# Crystals of space group I-42m and their density and mean nearest-neighbour distance

Listed here are 12 crystals of space group I-42m with their density and mean nearest-neighbour distance. The values come from calculations with PBEsol+U, run in VASP. Unlike the other columns, the mean atomic mass requires no calculation beyond the formula.

<table>
<tr><th>crystal</th><th>density (g/cm³)</th><th>mean atomic mass (u)</th><th>mean nearest-neighbour distance (Å)</th></tr>
<tr><td>Be3CoO4</td><td>3.915</td><td>18.75</td><td>1.70</td></tr>
<tr><td>MgBe3O4</td><td>3.004</td><td>14.42</td><td>1.70</td></tr>
<tr><td>Cu2SiO4</td><td>4.586</td><td>31.31</td><td>1.73</td></tr>
<tr><td>Be3CdO4</td><td>4.826</td><td>25.43</td><td>1.74</td></tr>
<tr><td>Be3HgO4</td><td>6.733</td><td>36.45</td><td>1.75</td></tr>
<tr><td>Cu2GeO4</td><td>5.496</td><td>37.67</td><td>1.82</td></tr>
<tr><td>Cu2SnO4</td><td>6.100</td><td>44.26</td><td>1.93</td></tr>
<tr><td>AlCd2AgO4</td><td>6.159</td><td>52.96</td><td>1.95</td></tr>
<tr><td>Mg2ZnHgS4</td><td>4.154</td><td>55.35</td><td>2.37</td></tr>
<tr><td>ZnAl2Se4</td><td>4.428</td><td>62.18</td><td>2.42</td></tr>
<tr><td>CdCu2GeSe4</td><td>5.749</td><td>78.50</td><td>2.42</td></tr>
<tr><td>Mg2ZnHgTe4</td><td>5.334</td><td>103.12</td><td>2.69</td></tr>
</table>

In most cases, a crystal whose mean nearest-neighbour distance is larger also has a higher mean atomic mass. Be3CdO4 runs against this tendency: its mean nearest-neighbour distance of 1.74 Å is larger than that of Cu2SiO4 (1.73 Å), yet its mean atomic mass, 25.43 u, is lower than the 31.31 u of Cu2SiO4. Down one group of the periodic table, with only one element changed, the mean nearest-neighbour distance rises at each step: Cu2SiO4 1.73 Å, Cu2GeO4 1.82 Å, Cu2SnO4 1.93 Å.